**Crystals of three elements: minimum direct gap and maximum zone-centre phonon frequency without LO shift**

The minimum direct gap and maximum zone-centre phonon frequency without LO shift of 11 crystals of three elements were computed with PBEsol in VASP. The table collects the results.

```
crystal,minimum direct gap (eV),"max. phonon at Γ, no LO shift (cm⁻¹)"
ZrSi3C4 (R3m),1.1,864.7
Ti3GeO8 (C222),2.4,805.7
ScGa2N3 (P3m1),2.1,688.5
Mg3NF3 (Pm-3m),3.7,586.4
LiS3I (P6_3),1.8,513.2
Be3CdTe4 (Cm),1.8,484.6
NaInF4 (R-3m),4.3,468.4
Li3AgSe2 (R-3m),1.4,443.9
ScAlAs2 (P-4m2),1.2,333.4
Na3AgS2 (Ibam),2.5,320.4
Zn4TeS3 (P-4m2),1.1,313.6
```

No clear relation between the maximum zone-centre phonon frequency without LO shift and the minimum direct gap is apparent in these data. For the 3 crystals that contain sulfur, the mean maximum zone-centre phonon frequency without LO shift is 382.4 cm⁻¹, against 584.5 cm⁻¹ for the rest. The maximum zone-centre phonon frequency without LO shift is highest for ZrSi3C4 and lowest for Zn4TeS3.